**Calculated density, elastic constant C13 and elastic constant C33 of crystals that contain aluminium**

We list 9 crystals that contain aluminium in the table below. Each row shows the density, elastic constant C13 and elastic constant C33 of one crystal. These values were computed with SevenNet-l3i5 in SevenNet 0.13.0.

| crystal | structure | density (g/cm³) | C13 (GPa) | C33 (GPa) |
|---|---|---|---|---|
| NaLiAl2S4 | P3m1 | 1.971 | 18 | 55 |
| Al3AsP2 | P3m1 | 2.792 | 45 | 147 |
| TiAlN2 | P-4m2 | 3.710 | 172 | 283 |
| Al2Ga4As3P3 | P3m1 | 4.059 | 35 | 134 |
| NbAl10W | P312 | 4.799 | 87 | 178 |
| AlGa4InAs6 | P3m1 | 4.864 | 33 | 106 |
| CrAl5CuW | P4/mmm | 6.312 | 117 | 250 |
| Al2WMoN4 | P3m1 | 7.034 | 182 | 406 |
| Al2Co3Rh3 | P-6m2 | 8.676 | 135 | 287 |

The density ranges from 1.971 g/cm³ for NaLiAl2S4 to 8.676 g/cm³ for Al2Co3Rh3. In most cases, the crystal with the higher density also has the higher elastic constant C33. AlGa4InAs6 and TiAlN2 form an exception. AlGa4InAs6 has the higher density of the two, with 4.864 g/cm³ against 3.710 g/cm³. Its elastic constant C33, however, is lower, with 106 GPa against 283 GPa.